Data: substitution energy and density of states near the Fermi level of 18 aluminium-doped crystals, each value calculated in VASP with PBE.

```
crystal   crystal structure                      defect  substitution energy (eV)  DOS within 0.4 eV of the Fermi level (states/eV per atom)
Rh3IrO8                C2/m  Al-doped, cell of 24 atoms                     -4.95                                                       0.52
ZnAgPt2              P4/mmm  Al-doped, cell of 32 atoms                     -2.05                                                       0.33
WGe2                 I4/mmm  Al-doped, cell of 27 atoms                     -0.65                                                       0.29
ZnGeAsP                 R3m  Al-doped, cell of 28 atoms                     -0.58                                                       0.24
MnZn              CsCl type  Al-doped, cell of 32 atoms                     -0.20                                                       0.67
LaZn              CsCl type  Al-doped, cell of 32 atoms                     -0.09                                                       0.98
Ag6SnSb                Pmm2  Al-doped, cell of 32 atoms                     -0.05                                                       0.28
Ge5Sn3                   R3  Al-doped, cell of 32 atoms                      0.00                                                       0.36
Ca2Mg3Si               R-3m  Al-doped, cell of 24 atoms                      0.04                                                       0.63
W3MoSi8                Cmmm  Al-doped, cell of 36 atoms                      0.06                                                       0.16
NiSbS                 P2_13  Al-doped, cell of 24 atoms                      0.12                                                       0.39
Mo3Si                 Fm-3m  Al-doped, cell of 32 atoms                      0.17                                                       0.75
TaW3Si8              I4/mmm  Al-doped, cell of 24 atoms                      0.21                                                       0.26
FeNiB2                 Amm2  Al-doped, cell of 24 atoms                      0.89                                                       0.48
TiSi                   Pnma  Al-doped, cell of 32 atoms                      0.89                                                       0.44
La3Sn            Cu3Au type  Al-doped, cell of 32 atoms                      1.17                                                       1.21
Si3C                   P3m1  Al-doped, cell of 32 atoms                      1.41                                                       0.14
YSc5N6                P-3m1  Al-doped, cell of 36 atoms                      2.41                                                       0.03
```

The highest density of states near the Fermi level belongs to Al-doped La3Sn (1.21 states/eV per atom), the lowest density of states near the Fermi level to Al-doped YSc5N6 (0.03 states/eV per atom). No clear connection between the density of states near the Fermi level and the substitution energy can be seen here.

Convention: neutral defects, with energies for atoms exchanged with the pure elements.